The table below lists the maximum atomic spin moment and maximum gap near the Fermi level of 12 point defects in crystals that contain oxygen, all calculated with PBEsol in GPAW.

\begin{tabular}{lrrrr}
\hline
crystal & crystal structure & defect & max. spin moment of an atom (μB) & max. gap near the Fermi level (eV) \\
\hline
SnSiO4 & I-4 & Ag-doped, cell of 30 atoms & 0.12 & 1.858 \\
SiO2 & I-4m2 & 20\% Bi & 0.14 & 3.805 \\
La2O3 & P-3m1 & La vacancy, cell of 29 atoms & 0.18 & 3.913 \\
MgSiO3 & C2/m & 16.7\% Al & 0.25 & 4.560 \\
ZnIn4CdO8 & F-43m & In vacancy, cell of 27 atoms & 0.30 & 0.896 \\
CO2 & Ima2 & 4.17\% P & 0.35 & 3.036 \\
TeSO6 & R-3 & Te vacancy, cell of 31 atoms & 0.39 & 0.715 \\
HfO2 & P4\_2/nmc & Hf vacancy, cell of 23 atoms & 0.40 & 3.518 \\
MgZn3O4 & Pm & Cu-doped, cell of 32 atoms & 0.56 & 0.358 \\
LaFeBi2O6 & R3 & O vacancy (4-fold site), cell of 29 atoms & 3.70 & 0.361 \\
HfTi2VO8 & Pm & Fe-doped, cell of 24 atoms & 3.83 & 1.022 \\
MgMnO2 & P2\_1/m & Mn-on-Mg antisite (site 2 of 2), cell of 32 atoms & 4.22 & 0.571 \\
\hline
\end{tabular}

Of all the crystals listed, MgSiO3 with 16.7% Al has the largest maximum gap near the Fermi level (4.560 eV) and Cu-doped MgZn3O4 the smallest (0.358 eV). If we compare the maximum gap near the Fermi level with the maximum atomic spin moment, the one generally rises as the other falls, though not in every case. One exception is MgSiO3 with 16.7% Al compared with Ag-doped SnSiO4. Although the maximum gap near the Fermi level of MgSiO3 with 16.7% Al is larger, at 4.560 eV against 1.858 eV, its maximum atomic spin moment of 0.25 μB is larger than the 0.12 μB of Ag-doped SnSiO4. Likewise, when we compare the Hf vacancy in HfO2 with the In vacancy in ZnIn4CdO8, the Hf vacancy in HfO2 has the larger maximum gap near the Fermi level of the two, at 3.518 eV versus 0.896 eV, whereas its maximum atomic spin moment, 0.40 μB, is larger than that of the In vacancy in ZnIn4CdO8, which is 0.30 μB. Cu-doped MgZn3O4 and the O vacancy in LaFeBi2O6 have nearly the same maximum gap near the Fermi level, 0.358 eV and 0.361 eV, yet their maximum atomic spin moments differ clearly: 0.56 μB against 3.70 μB. Among the crystals, 3 contain silicon. Their mean maximum gap near the Fermi level is 3.408 eV, whereas that of the others is 1.599 eV.